## Overview of maximum zone-centre phonon frequency without LO shift and elastic constant C33 in crystals that contain oxygen

This page collects the maximum zone-centre phonon frequency without LO shift and elastic constant C33 of 13 crystals that contain oxygen, as calculated with MACE-MPA-0 in MACE 0.3.16.

```
crystal      structure  max. phonon at Γ, no LO shift (cm⁻¹)  C33 (GPa)
Sr2FeNiO6       P4/mmm                                   468      194.9
SrZrO2             R3m                                   475      188.7
NaAu3O2          P-3m1                                   497       17.6
MgCd2GeO4         P3m1                                   504      110.1
Ba3Au2O6        I4/mmm                                   515       94.9
Mg3Zn3Cd2O8       P3m1                                   562      179.8
BaSrOsO4          I4mm                                   660      201.7
Sr2NbGaO6       P4/mmm                                   699      217.9
Ba3Hf2PbO9      P4/mmm                                   707      243.1
AlCuO2        P6_3/mmc                                   757      484.6
CsLiNb2O6       P4/mmm                                   793      329.5
LuAl2BO6           R32                                   887      283.2
GaBO3             R-3c                                  1189      273.0
```

GaBO3 has the highest maximum zone-centre phonon frequency without LO shift in the table, at 1189 cm⁻¹, while Sr2FeNiO6 has the lowest maximum zone-centre phonon frequency without LO shift, at 468 cm⁻¹. A higher maximum zone-centre phonon frequency without LO shift tends to go with a higher elastic constant C33, although not in every case. One exception is Ba3Au2O6 against Sr2FeNiO6: Ba3Au2O6 has the higher maximum zone-centre phonon frequency without LO shift (515 cm⁻¹ against 468 cm⁻¹), yet its elastic constant C33 is lower, at 94.9 GPa compared with 194.9 GPa. GaBO3 and AlCuO2 go against the tendency as well. With 1189 cm⁻¹, GaBO3 has the higher maximum zone-centre phonon frequency without LO shift (the figure for AlCuO2 is 757 cm⁻¹), but at 273.0 GPa its elastic constant C33 is lower than that of AlCuO2, 484.6 GPa.

These results say nothing about whether every crystal here can actually be made. Some are known only from calculations.